## Point defects in crystals that contain phosphorus and their outward shift of the neighbours and maximum shift of a host atom

The outward shift of the neighbours and maximum shift of a host atom in this table came from PBEsol calculations run in the unnamed code, one for each of the 13 point defects in crystals that contain phosphorus.

| crystal | crystal structure | defect | mean outward shift of neighbours (Å) | max. shift of a host atom (Å) |
|---|---|---|---|---|
| GaInP2 | P3m1 | In-on-P antisite (next to 3 Ga and 1 In), cell of 36 atoms | 0.18 | 0.201 |
| In4SbAsP2 | Pmm2 | As-on-P antisite, cell of 32 atoms | 0.07 | 0.072 |
| Al5Ga2InAs2P6 | P1 | As-on-P antisite (site 6 of 6), cell of 32 atoms | 0.06 | 0.065 |
| Al2GaAs2P | P3m1 | P-on-Ga antisite, cell of 24 atoms | 0.03 | 0.041 |
| Sc7P3 | P6_3mc | P vacancy, cell of 39 atoms | -0.01 | 0.235 |
| HfP | P6_3/mmc | Hf vacancy, cell of 31 atoms | -0.07 | 0.119 |
| Cu4SnP10 | R3m | P vacancy (site 4 of 4), cell of 29 atoms | -0.10 | 0.399 |
| AlGa2P3 | P3m1 | Al vacancy (site 2 of 2), cell of 47 atoms | -0.13 | 0.146 |
| Al2In2BiP3 | Pm | Al-on-In antisite (next to 1 Bi and 3 P), cell of 32 atoms | -0.14 | 0.165 |
| GaP | wurtzite | P vacancy, cell of 35 atoms | -0.18 | 0.336 |
| Ga2AsP | R3m | P vacancy, cell of 27 atoms | -0.22 | 0.727 |
| Al2In3P5 | Imm2 | Al vacancy, cell of 29 atoms | -0.23 | 0.386 |
| In5Sb2AsP2 | R3m | In vacancy (next to 1 P and 3 Sb), cell of 29 atoms | -0.56 | 0.642 |

The In-on-P antisite in GaInP2 stood out with the largest outward shift of the neighbours of the set, 0.18 Å, and the In vacancy in In5Sb2AsP2 with the smallest outward shift of the neighbours, -0.56 Å. When we lined up outward shift of the neighbours against maximum shift of a host atom, the crystals with a larger outward shift of the neighbours mostly had a smaller maximum shift of a host atom, though not in every case.

Take the In-on-P antisite in GaInP2 and the P-on-Ga antisite in Al2GaAs2P. The In-on-P antisite in GaInP2 had a larger outward shift of the neighbours (0.18 Å vs. 0.03 Å) but a larger maximum shift of a host atom (0.201 Å vs. 0.041 Å), which went against the trend. The P vacancy in Sc7P3 and the Al vacancy in AlGa2P3 broke the pattern too: the P vacancy in Sc7P3 had the larger outward shift of the neighbours, -0.01 Å against -0.13 Å, yet its maximum shift of a host atom was larger, 0.235 Å against 0.146 Å.